For 10 crystals of space group R3m, formation energy and minimum direct gap were calculated with revPBE in GPAW and are given in the table.

```
crystal,formation energy (eV/atom),minimum direct gap (eV)
KNbS3,-0.932,1.4
SnPbTeSe,-0.393,0.5
KNbO3,-2.387,3.7
Cd2TeSe,-0.550,0.3
KNbSe3,-0.762,0.7
MgPbSeS,-0.847,1.2
MgSnSeS,-0.763,0.8
ZnSiN2,-0.282,0.5
Ga2AsP,-0.380,0.6
MgGeSeS,-0.680,1.2
```

On the whole, a higher formation energy went with a smaller minimum direct gap in this table. Ga2AsP and Cd2TeSe did not fit the tendency. Ga2AsP had the higher formation energy, -0.380 eV/atom against -0.550 eV/atom, and still the larger minimum direct gap, 0.6 eV against 0.3 eV. The 3 crystals that contain niobium had a mean minimum direct gap of 1.9 eV, the others one of 0.7 eV. The series MgGeSeS 1.2 eV, MgSnSeS 0.8 eV, MgPbSeS 1.2 eV replaced one element by the next in its group, and the minimum direct gap changed direction along the way. The largest minimum direct gap was found for KNbO3, at 3.7 eV. The smallest minimum direct gap was that of Cd2TeSe, at 0.3 eV.